Sulfur-doped crystals that contain nitrogen: distance to the site's neighbours, maximum gap near the Fermi level and change in volume per atom

The table lists distance to the site's neighbours, maximum gap near the Fermi level and change in volume per atom for 17 sulfur-doped crystals that contain nitrogen, calculated with r2SCAN in VASP 6.6.1.

| crystal | crystal structure | defect | mean distance to neighbours (Å) | max. gap near the Fermi level (eV) | change in volume (%) |
|---|---|---|---|---|---|
| BN | wurtzite | S-doped, cell of 36 atoms | 1.80 | 4.6 | 4.35 |
| AlN | P6_3/mmc | S-doped, cell of 48 atoms | 2.22 | 3.6 | 3.49 |
| ScAl5N6 | C2/m | S-doped, cell of 36 atoms | 2.28 | 3.1 | 4.26 |
| Al2GaN3 | C222 | S-doped, cell of 24 atoms | 2.26 | 2.9 | 5.50 |
| Mg3MoN4 | Pmn2_1 | S-doped, cell of 32 atoms | 2.38 | 2.4 | 3.93 |
| GaB2N3 | Imm2 | S-doped, cell of 30 atoms | 1.94 | 2.4 | 5.10 |
| SiGe5N8 | Pm | S-doped, cell of 28 atoms | 2.21 | 2.2 | 5.90 |
| Al6P5N | P31m | S-doped, cell of 36 atoms | 2.40 | 2.0 | −0.10 |
| Si5GeN8 | R-3m | S-doped, cell of 28 atoms | 2.17 | 1.6 | 5.29 |
| YScInN3 | Cm | S-doped, cell of 24 atoms | 2.54 | 1.4 | 4.27 |
| Al3GaIn2N6 | P3m1 | S-doped, cell of 36 atoms | 2.30 | 1.1 | 3.92 |
| Ge3Sn3N8 | P-6 | S-doped, cell of 28 atoms | 2.45 | 0.9 | 3.23 |
| Sc4InN5 | R-3m | S-doped, cell of 30 atoms | 2.50 | 0.9 | 3.50 |
| ScIn5N6 | R3 | S-doped, cell of 24 atoms | 2.54 | 0.8 | 4.91 |
| Y3Sc2Al2N7 | R3m | S-doped, cell of 42 atoms | 2.50 | 0.8 | 3.03 |
| AlIn2N3 | P3m1 | S-doped, cell of 36 atoms | 2.49 | 0.6 | 3.56 |
| Sc3AlN4 | Pmmm | S-doped, +0.75% biaxial strain in the (100) plane, cell of 32 atoms | 2.37 | 0.6 | 1.91 |

The 5 crystals that contain indium have a mean distance to the site's neighbours of 2.47 Å, the rest 2.25 Å. A larger maximum gap near the Fermi level generally goes with a smaller distance to the site's neighbours here, though not in every case. Compare S-doped YScInN3 and S-doped Sc3AlN4. S-doped YScInN3 has a larger maximum gap near the Fermi level (1.4 eV vs 0.6 eV), but its distance to the site's neighbours is larger: 2.54 Å vs 2.37 Å.